Results for band gap and effective electron mass of crystals of four elements

For 9 crystals of four elements, the band gap and effective electron mass were calculated with PBEsol in FLEUR, and the results are collected in the following table. The crystal structures had been relaxed beforehand with PBE. Unlike the other quantities, the mean atomic mass follows from the formula and is not a calculated result.

```json
[
  {"crystal": "Cd2PbSe2S (I-4m2)", "band gap (eV)": 0.96, "mean atomic mass (u)": 103.7, "electron mass (mₑ)": 0.26},
  {"crystal": "MgPbSeS (R3m)", "band gap (eV)": 0.74, "mean atomic mass (u)": 85.6, "electron mass (mₑ)": 0.27},
  {"crystal": "Ba2ZrPbO6 (Fm-3m)", "band gap (eV)": 1.91, "mean atomic mass (u)": 66.9, "electron mass (mₑ)": 0.36},
  {"crystal": "Cs2Li2BrCl3 (P-4m2)", "band gap (eV)": 4.42, "mean atomic mass (u)": 58.2, "electron mass (mₑ)": 0.40},
  {"crystal": "Cs2LiYCl6 (Fm-3m)", "band gap (eV)": 4.85, "mean atomic mass (u)": 57.4, "electron mass (mₑ)": 1.50},
  {"crystal": "MgIn4CdO8 (F-43m)", "band gap (eV)": 1.23, "mean atomic mass (u)": 51.7, "electron mass (mₑ)": 0.19},
  {"crystal": "MgZnIn4O8 (F-43m)", "band gap (eV)": 1.39, "mean atomic mass (u)": 48.4, "electron mass (mₑ)": 0.19},
  {"crystal": "Cs2KScH6 (Fm-3m)", "band gap (eV)": 2.68, "mean atomic mass (u)": 35.6, "electron mass (mₑ)": 0.76},
  {"crystal": "KNaZn2F6 (Fm-3m)", "band gap (eV)": 3.39, "mean atomic mass (u)": 30.7, "electron mass (mₑ)": 0.44}
]
```

The effective electron mass and the band gap are broadly related in the same sense, a larger effective electron mass usually going with a larger band gap. An exception is provided by MgPbSeS and MgZnIn4O8. The effective electron mass is larger for MgPbSeS, at 0.27 mₑ compared with 0.19 mₑ, yet the band gap of MgPbSeS is smaller, at 0.74 eV compared with 1.39 eV.

Compared with measurement, band gaps from PBEsol are usually too small.